Values of maximum atomic spin moment and volume per atom for 9 crystals that contain tellurium are given below. They were calculated with VASP at the PBEsol level. The mean atomic mass needs no calculation. It is fixed by the formula.

```
crystal,structure,max. spin moment of an atom (μB),volume per atom (Å³),mean atomic mass (u)
MnCrTeS,P3m1,3.489,17.1,67
KNdTe2,R-3m,2.986,36.3,110
CoPb2TeO6,Fm-3m,2.508,12.5,70
Ba2FeTe3,P-6,3.220,47.6,119
KVTeO,Pmm2,2.062,25.3,58
Cu2Ag2TeO6,C2/m,0.517,13.8,51
ZrVTe8,P422,0.626,28.5,116
Co2Te3O8,C2/c,2.546,13.9,48
GdLuTe2,R-3m,6.675,27.7,147
```

The volume per atom ranges from 12.5 Å³ for CoPb2TeO6 to 47.6 Å³ for Ba2FeTe3. In most cases, the crystal with the larger volume per atom also has the higher mean atomic mass.

The tendency does not hold for KNdTe2 and GdLuTe2. Here KNdTe2 has the larger volume per atom, 36.3 Å³ against 27.7 Å³, but a lower mean atomic mass, 110 u against 147 u. Mean volume per atom: 16.4 Å³ for the 4 crystals that contain oxygen, 31.4 Å³ for the rest.